For 6 crystals of three elements, the table gives band gap, Fermi velocity, maximum zone-centre phonon frequency without LO shift and density as calculated with GAM in VASP 6.6.1.

```
crystal  structure  band gap (eV)  mean Fermi velocity (×10⁵ m/s)  max. phonon at Γ, no LO shift (cm⁻¹)  density (g/cm³)
NiPt2Sn     P4/mmm            0.0                           2.028                                209.27            15.10
Al2NiRh    Heusler            0.0                           4.712                                340.90             6.92
Al2NiAg    Heusler            0.0                          10.566                                285.04             6.39
AlCuRu2    Heusler            0.0                           3.321                                352.78             9.10
AlCuPt2     I4/mmm            0.0                          10.245                                308.72            14.04
AlCuPd2     I4/mmm            0.0                           7.329                                288.37             8.81
```

Comparing the density with the maximum zone-centre phonon frequency without LO shift row by row gives no clear pattern. Of the crystals in the table, AlCuRu2 has the highest maximum zone-centre phonon frequency without LO shift, 352.78 cm⁻¹, and NiPt2Sn the lowest maximum zone-centre phonon frequency without LO shift, 209.27 cm⁻¹.